Crystals that contain indium and their formation energy and mean nearest-neighbour distance

The formation energy and mean nearest-neighbour distance given below for 13 crystals that contain indium were obtained from PBE calculations performed with VASP 6.6.1. The mean atomic mass is fixed by the chemical formula and is therefore not a result of the calculations.

\begin{tabular}{lrrr}
\hline
crystal & mean atomic mass (u) & formation energy (eV/atom) & mean nearest-neighbour distance (Å) \\
\hline
Sc7InN8 (C2/m) & 33.85 & -1.6207 & 2.234 \\
Na2In2SeO3 (Imm2) & 50.32 & -1.2648 & 2.261 \\
InFeNiO4 (R3m) & 41.91 & -1.1240 & 2.002 \\
InAg2SbO5 (P4mm) & 59.15 & -0.6829 & 2.160 \\
ScGa6InN8 (P-42m) & 43.14 & -0.4845 & 2.003 \\
AlGa2In3As6 (P3m1) & 80.03 & -0.2789 & 2.558 \\
Ga4InSb5 (Imm2) & 100.25 & -0.1468 & 2.707 \\
Al2In3Sb5 (C2) & 100.72 & -0.1386 & 2.750 \\
Na2In3SnPb2 (Pmmm) & 115.44 & -0.0991 & 3.350 \\
Ga3In4BN8 (Pm) & 49.46 & -0.0588 & 1.918 \\
TiIn (R-3m) & 81.34 & -0.0013 & 3.009 \\
ZrIn8 (I4/mmm) & 112.20 & 0.0237 & 3.218 \\
AlIn (CsCl type) & 70.90 & 0.2038 & 3.082 \\
\hline
\end{tabular}

Across the table, the mean nearest-neighbour distance is largest for Na2In3SnPb2 (3.350 Å) and smallest for Ga3In4BN8 (1.918 Å). On the whole, the mean nearest-neighbour distance tends to be larger where the mean atomic mass is higher. A comparison of Ga4InSb5 and AlIn runs against this tendency. Ga4InSb5 has the higher mean atomic mass of the two (100.25 u against 70.90 u), while its mean nearest-neighbour distance (2.707 Å) is smaller than that of AlIn (3.082 Å). The same departure from the trend is seen for Ga3In4BN8 and Sc7InN8: the mean atomic mass is higher for Ga3In4BN8 (49.46 u) than for Sc7InN8 (33.85 u), but the mean nearest-neighbour distance of Ga3In4BN8 (1.918 Å) is smaller than that of Sc7InN8 (2.234 Å).